The table lists the maximum atomic spin moment, maximum gap near the Fermi level and substitution energy of 7 point defects in crystals that contain silicon, calculated with r2SCAN in VASP 6.6.1.

```
crystal,crystal structure,defect,max. spin moment of an atom (μB),max. gap near the Fermi level (eV),substitution energy (eV)
Mg2SiO4,spinel,"Sb-doped, cell of 56 atoms",0.251,1.6,8.436
ZnAg2SiS4,Pc,"As-doped, cell of 32 atoms",0.269,1.4,1.988
Zr3SiO8,Cmmm,"Nb-doped, cell of 24 atoms",0.730,1.5,2.534
MgSiO3,C2/c,"Sb-doped, cell of 60 atoms",0.232,2.6,6.847
Si3N4,P6_3/m,"Ag-doped, cell of 42 atoms",0.675,3.9,10.475
Si3Sn3N8,P-6,"C-doped, cell of 28 atoms",0.404,1.5,3.357
La2Si2O7,P2_1/m,"N-doped, cell of 44 atoms",0.566,3.2,5.476
```

The maximum gap near the Fermi level is largest for Ag-doped Si3N4 and smallest for As-doped ZnAg2SiS4. A larger maximum gap near the Fermi level generally goes with a higher substitution energy, although not in every case. A departure from this pattern appears for N-doped La2Si2O7 and Sb-doped Mg2SiO4. The maximum gap near the Fermi level is larger for N-doped La2Si2O7 (3.2 eV) than for Sb-doped Mg2SiO4 (1.6 eV), yet the substitution energy is lower for N-doped La2Si2O7 (5.476 eV) than for Sb-doped Mg2SiO4 (8.436 eV). We consider neutral defects only. Their energies are computed for atoms exchanged with the pure elements.